**Computed ionisation energy, minimum direct gap and electron affinity of films that contain antimony**

For 10 films that contain antimony, the table gives the ionisation energy, minimum direct gap and electron affinity. These values come from calculations with PBE0@PBE, carried out in GPAW. The geometry of each crystal comes from an earlier relaxation with PBEsol.

| crystal | crystal structure | film | ionisation energy (eV) | minimum direct gap (eV) | electron affinity (eV) |
|---|---|---|---|---|---|
| OsSbSe(010) | P2_1/c | 12.6 Å | 5.34 | 1.434 | 4.365 |
| InBSbP(11-20) | P3m1 | 5.8 Å | 5.53 | 1.803 | 4.166 |
| AlGaInSb2P(110) | C222_1 | 11.5 Å | 5.00 | 1.938 | 3.064 |
| AlIn2SbP2(010) | Imm2 | 8.5 Å | 5.35 | 2.044 | 3.482 |
| AlGa2Sb3(010) | Imm2 | 19.5 Å | 5.23 | 2.176 | 3.508 |
| Ga3SbAs2(100) | Imm2 | 8.3 Å | 5.49 | 2.316 | 3.353 |
| AlSb(10-10) | wurtzite | 7.5 Å | 5.58 | 2.413 | 3.229 |
| ZnSb(010) | Pbca | 3.8 Å | 5.33 | 2.519 | 3.245 |
| Si2Ge2SbN3O2(100) | – | 10 Å, Sb at the surface | 5.35 | 2.730 | 2.623 |
| LiSbBr2F2(100) | Pmn2_1 | 7.8 Å | 7.73 | 4.861 | 2.865 |

If we compare the minimum direct gap with the electron affinity, the one generally rises as the other falls, though not in every case. Ga3SbAs2(100) does not fit this tendency: its minimum direct gap is larger than that of AlGaInSb2P(110) (2.316 eV against 1.938 eV), yet its electron affinity is larger (3.353 eV against 3.064 eV).